We calculated the elastic constant C44 and elastic constant C13 of 7 crystals that contain indium with CHGNet 0.3.0, using the chgnet package, and collect the results here.

```
crystal    structure  C44 (GPa)  C13 (GPa)
InCuTe2        I-42d       2.84       39.9
InAgMo2O8        I-4       3.69       53.9
TaInO3           R32      26.06       81.2
In2O3           R-3c      33.51       82.7
GaInN2          P3m1      35.00       85.9
In2MoO6     P4_2/mnm      36.83      104.1
InNi2AsO6         R3      48.04       91.4
```

The elastic constant C44 is highest for InNi2AsO6, with 48.04 GPa, and lowest for InCuTe2, with 2.84 GPa. As a rule, the elastic constant C44 is higher where the elastic constant C13 is higher, with some exceptions. One exception is In2MoO6, with an elastic constant C13 of 104.1 GPa and an elastic constant C44 of 36.83 GPa, compared with InNi2AsO6, with an elastic constant C13 of 91.4 GPa and an elastic constant C44 of 48.04 GPa. Its elastic constant C13 is higher, but its elastic constant C44 is lower.